Band gaps of crystals of space group Cm

Calculations with r2SCAN, run in GPAW 26.7.0, provide the band gaps of the 10 crystals of space group Cm in the table below. Before these calculations, the crystal structures were relaxed with PBEsol. The formula alone fixes the mean atomic mass, so this column does not depend on the calculations.

```
crystal	mean atomic mass (u)	band gap (eV)
AlGa2N3	34.74	3.1
Sc2GaInO6	37.04	4.1
AlGa2P3	43.23	1.8
CuAgSi4As6	61.11	0.0
Al4Sb3P	63.02	0.8
Si4Ge3Pb2C3	65.06	0.0
AlGa2As3	65.20	1.3
AlGa2Sb3As4P2	74.45	0.0
Ga2In2SbAsP2	78.46	0.0
ScZnAu6	161.52	0.0
```

The band gap drops steadily as we replace one element by the next one down its group: AlGa2N3 3.1 eV, AlGa2P3 1.8 eV, AlGa2As3 1.3 eV. When we move to crystals whose mean atomic mass is higher, the band gap mostly becomes smaller. The tendency does not hold for AlGa2As3 and CuAgSi4As6. Although AlGa2As3 has a higher mean atomic mass (65.20 u against 61.11 u), its band gap is larger than that of CuAgSi4As6 (1.3 eV against 0.0 eV). If we average over the 6 crystals that contain gallium, we obtain a band gap of 1.7 eV. The remaining crystals give 0.2 eV.